For 8 crystals with the zinc-blende structure we computed the transverse speed of sound, estimated Vickers hardness and density with LDA in GPAW 26.7.0, and the results are collected in the table.

```
crystal  transverse speed of sound (km/s)  estimated Vickers hardness (GPa)  density (g/cm³)
GaSb                                 2.42                               5.1            5.747
InP                                  2.65                               5.2            4.923
GaAs                                 2.88                               6.7            5.377
AlAs                                 3.30                               6.2            3.780
GaP                                  3.57                               8.0            4.166
SiGe                                 3.83                               8.8            3.992
AlN                                  6.11                              18.6            3.306
SiC                                  7.68                              29.0            3.268
```

The density spans the range from 3.268 g/cm³ for SiC to 5.747 g/cm³ for GaSb. A lower density is usually found in the crystals with a higher transverse speed of sound, although not in every case. An example that breaks the trend is GaAs, which has a higher transverse speed of sound than InP (2.88 km/s and 2.65 km/s) but a density that is higher (5.377 g/cm³ and 4.923 g/cm³). Averaged over the 3 crystals that contain gallium, the density is 5.097 g/cm³. For the remaining crystals the average is 3.854 g/cm³.